Density of states near the Fermi level and volume per atom of crystals of three elements

Listed below are 7 crystals of three elements with their density of states near the Fermi level and volume per atom, all calculated with PBEsol using VASP 6.6.1.

| crystal | structure | DOS within 0.2 eV of the Fermi level (states/eV per atom) | volume per atom (Å³) |
|---|---|---|---|
| Mg4GaBi | R-3m | 0.2 | 24.749 |
| Al3InAg2 | Fmm2 | 0.4 | 18.327 |
| CoMo2S4 | C2/m | 0.5 | 14.562 |
| Nb3CrC2 | Cm | 0.6 | 12.805 |
| ZrTiGe | I4/mmm | 0.6 | 17.831 |
| LuFe2Pb2 | I4/mmm | 0.7 | 20.363 |
| RbCuCl3 | P6_3/mmc | 0.7 | 23.675 |

Within this table, the density of states near the Fermi level cannot be read from the volume per atom. The values of volume per atom span from 24.749 Å³ for Mg4GaBi down to 12.805 Å³ for Nb3CrC2.